Crystals that contain nitrogen: band gaps

The table lists the band gaps of 15 crystals that contain nitrogen, calculated with RPBE+D3 in GPAW 26.7.0. Before these calculations, each structure was relaxed with PBE+D3(BJ). Mean atomic mass: from the formula, not computed.

```
crystal,mean atomic mass (u),band gap (eV)
InB5N6 (P3m1),21,0.0
AlB5N6 (P3m1),14,0.0
AlIn5N6 (P-6m2),57,0.0
GaB5P2N4 (Amm2),20,0.3
AlB5Sb3N3 (C2),41,0.5
InBAsN (P-6m2),54,0.6
AlBAsN (P-6m2),32,0.6
GaBAsN (P-6m2),42,0.7
AlB5As3N3 (C2),29,1.0
AlB5P3N3 (C2),18,1.2
AlB5N6 (P-6m2),14,2.4
AlB3N4 (Pmm2),14,2.5
NaLiH8C6N6O8 (P1),11,4.7
NaH4C3N3O4 (P-1),11,4.7
LiH4C3N3O4 (P-1),10,4.7
```

A larger band gap mostly goes with a lower mean atomic mass in this table. GaBAsN runs against this: its band gap is larger than that of AlB5N6 (P3m1) (0.7 eV against 0.0 eV), yet its mean atomic mass is higher (42 u against 14 u). Mean band gap: 4.7 eV for the 3 crystals that contain oxygen, 0.8 eV for the rest. Along AlB5P3N3 1.2 eV, AlB5As3N3 1.0 eV, AlB5Sb3N3 0.5 eV, one element moves down its group and the band gap drops each time.